### Crystals of space group I-4 that contain sulfur: bulk modulus and volume per atom

Calculations with MACE-MPA-0 in MACE provided the bulk modulus and volume per atom for the 6 crystals of space group I-4 that contain sulfur in the following table. Unlike the other columns, the mean atomic mass follows from the formula alone and was not calculated.

| crystal | mean atomic mass (u) | bulk modulus (GPa) | volume per atom (Å³) |
|---|---|---|---|
| BPS4 | 28 | 35 | 19.487 |
| AlAgSiS4 | 42 | 41 | 22.443 |
| Li2CdSiS4 | 35 | 39 | 21.208 |
| ZnCuAgSnS4 | 60 | 59 | 21.955 |
| BeSO4 | 18 | 30 | 12.374 |
| VCrS4 | 39 | 17 | 23.996 |

Where the mean atomic mass is higher, the bulk modulus is in most cases higher too. For VCrS4 and BPS4, the tendency is reversed. Although VCrS4 has the higher mean atomic mass (39 u against 28 u), its bulk modulus of 17 GPa is lower than that of BPS4, 35 GPa. At 59 GPa, the bulk modulus of ZnCuAgSnS4 is the highest in the table, while VCrS4 has the lowest, 17 GPa.